We calculated the volume per atom, density of states near the Fermi level and formation energy of 11 crystals that contain lutetium. The method was PBEsol, and the program was the unnamed code. The mean atomic mass needs no calculation. The formula fixes it.

| crystal | structure | volume per atom (Å³) | DOS within 0.2 eV of the Fermi level (states/eV per atom) | formation energy (eV/atom) | mean atomic mass (u) |
|---|---|---|---|---|---|
| LuS2 | P4/nmm | 18.01 | 0.14 | -1.703 | 79.7 |
| Lu2AlSi2 | Immm | 18.51 | 0.45 | -0.744 | 86.6 |
| LuRu2Si2 | I4/mmm | 15.89 | 0.51 | -0.887 | 86.7 |
| LuAl2 | cubic Laves | 18.82 | 0.59 | -0.497 | 76.3 |
| LuAgTe2 | I4/mcm | 23.51 | 0.40 | -0.545 | 134.5 |
| LuS | rock salt | 18.67 | 0.40 | -1.968 | 103.5 |
| LuCoRh | Imma | 15.28 | 1.07 | -0.522 | 112.3 |
| LuAgSn | P-62m | 21.82 | 0.14 | -0.555 | 133.8 |
| Lu2NiSiS6 | P4/mmm | 17.70 | 0.39 | -0.772 | 62.9 |
| LaLuTi2O6 | I-42m | 11.44 | 0.57 | -3.206 | 50.6 |
| Lu3ZrTe4 | Pm-3m | 25.83 | 0.78 | -0.964 | 140.8 |

We see no clear link between the density of states near the Fermi level and the formation energy in these data. Group the crystals that contain sulfur. There are 3 of them, with a mean density of states near the Fermi level of 0.31 states/eV per atom. The others average 0.56 states/eV per atom.